# Crystals of 5 elements: calculated volume per atom, effective electron mass and effective hole mass

The table below lists the volume per atom, effective electron mass and effective hole mass of 10 crystals of 5 elements, all calculated with PBE in VASP 6.6.1.

```
crystal       structure  volume per atom (Å³)  electron mass (mₑ)  hole mass (mₑ)
Al2Ga2InAs4P         Cm                  24.1                 0.1             0.1
YAlGa3In3N8          Pm                  14.0                 0.1             0.3
Al2In2SbAs2P         P1                  27.0                 0.1             0.4
Zr2PdPtSiGe        Pmm2                  19.4                 0.8             0.5
Mg2Zn2Cd2S5O         Cm                  21.1                 0.2             0.6
ScAlGaBP4            P1                  19.3                 0.4             0.8
BaSrHfTiO6        F-43m                  13.6                 0.6             1.2
ZrSi3GeSnN8          Pm                  12.8                 0.4             1.9
HfZnCdGeO6           R3                  11.4                 0.3             2.2
CsAgH4SO5            Cm                  15.1                 1.1             4.9
```

The volume per atom and the effective hole mass mostly ran in opposite directions: crystals with a larger volume per atom generally showed a smaller effective hole mass. Comparing Mg2Zn2Cd2S5O with YAlGa3In3N8 went against the tendency: the volume per atom of Mg2Zn2Cd2S5O was larger (21.1 Å³ against 14.0 Å³), yet its effective hole mass was larger (0.6 mₑ against 0.3 mₑ). The volume per atom ranged from 11.4 Å³ for HfZnCdGeO6 to 27.0 Å³ for Al2In2SbAs2P, so these two crystals had the smallest and the largest volume per atom in the set.